Quantum ESPRESSO 7.5 was used with PBE to calculate the band gaps of the 8 crystals of space group I4/mmm that contain sulfur tabulated below. The calculations use structures previously relaxed with a different method, PBEsol. Unlike the other columns, the mean atomic mass comes straight from the composition and involves no calculation of the crystal.

```
crystal   mean atomic mass (u)  band gap (eV)
Sn5S4O                   73.78           0.00
Bi2SO2                   96.40           0.85
Hg5Te3S2                144.99           0.00
Ba3Sc2S6                 63.11           1.12
Y2CuS4                   52.80           0.00
Pb4Se3S                 137.22           0.20
La2CuS4                  67.09           0.00
Pb5Se4S                 138.39           0.25
```

Across these entries, mean atomic mass does not follow band gap in any obvious way.

Band gaps calculated with PBE are usually smaller than measured ones.